## Layer spacing, mean nearest-neighbour distance and energy above the bulk in a set of sheets that contain antimony

I calculated the layer spacing, mean nearest-neighbour distance and energy above the bulk of 9 sheets that contain antimony with SevenNet-l3i5+D3(BJ) in SevenNet 0.13.0 and list the results in the table below.

```
crystal          form  layer spacing (Å)  mean nearest-neighbour distance (Å)  energy above the bulk (J/m²)
BiSbTe3      2 layers              10.09                                3.043                         0.449
BiSb3Te6     2 layers              10.07                                3.022                         0.446
BiSbTe2Se    3 layers               9.93                                3.013                         0.423
Sb4Te3Se3    2 layers               9.76                                2.911                         0.429
Sb6Te6Se2S   2 layers               9.61                                2.914                         0.459
Sb2Se3       3 layers               9.19                                2.835                         0.454
Bi2Sb2Se3S3  2 layers               9.11                                2.796                         0.423
Sb2S3        3 layers               8.79                                2.699                         0.444
Sb4Se3S3     2 layers               5.86                                2.605                         0.488
```

I find no clear relation between the energy above the bulk and the layer spacing in this set. The 4 crystals that contain bismuth have a mean energy above the bulk of 0.435 J/m², against 0.455 J/m² for the rest.